### Data set: formation energy and bulk modulus of crystals of space group P-3m1

VASP 6.6.1 was used with PBEsol to calculate the formation energy and bulk modulus of the 7 crystals of space group P-3m1 tabulated below.

```
crystal    formation energy (eV/atom)  bulk modulus (GPa)
ScInAg2O4                      -1.724               130.5
BeAl2Rh3                       -0.956               216.5
FeCo2Si6                       -0.517               193.4
In2BiTe3                       -0.246                44.5
HfMoC2                         -0.148               279.6
Zn2BeCu3                       -0.058               143.0
InBi2N3                         0.513               147.1
```

Of the crystals listed, ScInAg2O4 has the lowest formation energy (-1.724 eV/atom) and InBi2N3 the highest (0.513 eV/atom). The formation energy of a crystal here gives little indication of its bulk modulus.